Here are the band gap and electron affinity I got for 7 sheets that contain bromine. All values were calculated in GPAW with PBE0@PBE. The structures were not relaxed in these runs, as that had already been done with PBE+D3(BJ).

| crystal | form | band gap (eV) | electron affinity (eV) |
|---|---|---|---|
| Sn2BrN | 2 layers | 1.31 | 4.51 |
| GaSBr | single layer | 3.01 | 4.31 |
| AgSbBr4 | 3 layers | 3.38 | 4.07 |
| BiSbBr6 | 3 layers | 3.84 | 3.70 |
| LiBiBr2Cl2 | single layer | 4.60 | 3.06 |
| AuBr | 3 layers | 3.20 | 3.01 |
| Mg2SnBr6 | single layer | 4.36 | 2.83 |

The electron affinity ranged from 2.83 eV for Mg2SnBr6 up to 4.51 eV for Sn2BrN. The band gap and the electron affinity tended to move in opposite directions: where the band gap was larger, the electron affinity was mostly smaller. This did not hold for BiSbBr6 compared with AuBr. With a larger band gap of 3.84 eV against 3.20 eV, BiSbBr6 still had a larger electron affinity, 3.70 eV against 3.01 eV.